For 9 single layers I give here the ionisation energy, electron affinity and band gap. The values come from my own calculations with PBEsol, run in GPAW with local orbitals.

| crystal | ionisation energy (eV) | electron affinity (eV) | band gap (eV) |
|---|---|---|---|
| ZnGeCl6 | 7.45 | 4.85 | 2.60 |
| LiNbCl6 | 7.25 | 5.17 | 2.09 |
| Si6GeSn5P12 | 5.43 | 4.07 | 1.36 |
| ScInSb4Se8Br2 | 5.34 | 4.15 | 1.20 |
| Sc2GeTe4 | 5.31 | 4.52 | 0.79 |
| W2MoSe6 | 5.18 | 3.58 | 1.60 |
| Ga3Te2Se | 4.96 | 3.32 | 1.64 |
| Ge2SeS | 4.52 | 3.48 | 1.04 |
| PbS | 4.42 | 2.85 | 1.56 |

Where one crystal has a higher ionisation energy than another, its electron affinity is usually larger too. The electron affinity of Si6GeSn5P12 is smaller than that of Sc2GeTe4 (4.07 eV against 4.52 eV), even though Si6GeSn5P12 has the higher ionisation energy (5.43 eV against 5.31 eV). Of the crystals listed, LiNbCl6 has the largest electron affinity, 5.17 eV, and PbS the smallest, 2.85 eV.